## Computed phonon-limited hole mobility at 300 K, minimum direct gap and c-axis phonon-limited electron mobility at 300 K across crystals that contain sulfur

Calculated phonon-limited hole mobility at 300 K, minimum direct gap and c-axis phonon-limited electron mobility at 300 K for 8 crystals that contain sulfur (r2SCAN+D3(BJ), VASP 6.6.1). Mobilities combine HSE06 bands (VASP) with GGA electron–phonon couplings (Quantum ESPRESSO).

| crystal | structure | hole mobility at 300 K (cm²/(V s)) | minimum direct gap (eV) | c-axis phonon-limited electron mobility at 300 K (cm²/(V s)) |
|---|---|---|---|---|
| ZrHfS4 | P-3m1 | 24.14 | 1.8 | 4 |
| Sb2S3 | P-3m1 | 48.87 | 0.6 | 17 |
| BS | R-3m | 164.41 | 3.4 | 82 |
| GaS | R3m | 66.66 | 2.2 | 84 |
| GaS | R-3m | 66.13 | 2.1 | 95 |
| MoSeS | R3m | 206.21 | 1.7 | 113 |
| WS2 | P6_3/mmc | 874.22 | 1.9 | 212 |
| InS | R3m | 76.52 | 1.3 | 713 |

There is a general tendency here for a higher c-axis phonon-limited electron mobility at 300 K to go with a higher phonon-limited hole mobility at 300 K. The trend fails for GaS (R-3m) and BS. Although the c-axis phonon-limited electron mobility at 300 K of GaS (R-3m) is higher (95 cm²/(V s), against 82 cm²/(V s)), its phonon-limited hole mobility at 300 K is lower, at 66.13 cm²/(V s) against 164.41 cm²/(V s). InS has the highest c-axis phonon-limited electron mobility at 300 K, at 713 cm²/(V s). ZrHfS4 has the lowest, at 4 cm²/(V s).